Calculated maximum shift of a host atom and defect formation energy of tin interstitials

Below are the maximum shift of a host atom and defect formation energy of 6 tin interstitials. All values were calculated with rev-vdW-DF2 in VASP 6.6.1.

<table>
<tr><th>crystal</th><th>crystal structure</th><th>defect</th><th>max. shift of a host atom (Å)</th><th>defect formation energy (eV)</th></tr>
<tr><td>Pt2SnSe3S3</td><td>P3m1</td><td>Sn interstitial, cell of 37 atoms</td><td>0.40</td><td>0.9</td></tr>
<tr><td>SnO</td><td>P4/nmm</td><td>Sn interstitial, cell of 33 atoms</td><td>0.92</td><td>6.9</td></tr>
<tr><td>SnS2</td><td>CdI2 type</td><td>Sn interstitial, cell of 28 atoms</td><td>0.47</td><td>2.7</td></tr>
<tr><td>GeSn</td><td>zinc blende</td><td>Sn interstitial, cell of 33 atoms</td><td>0.16</td><td>2.6</td></tr>
<tr><td>NbSnS4</td><td>P3m1</td><td>Sn interstitial, cell of 25 atoms</td><td>1.23</td><td>0.3</td></tr>
<tr><td>SnSb2Te4</td><td>R-3m</td><td>Sn interstitial, cell of 29 atoms</td><td>0.30</td><td>1.8</td></tr>
</table>

The Sn interstitial in SnO had the highest defect formation energy, 6.9 eV, and the Sn interstitial in NbSnS4 the lowest, 0.3 eV. The maximum shift of a host atom and the defect formation energy did not appear to be related in any clear way here.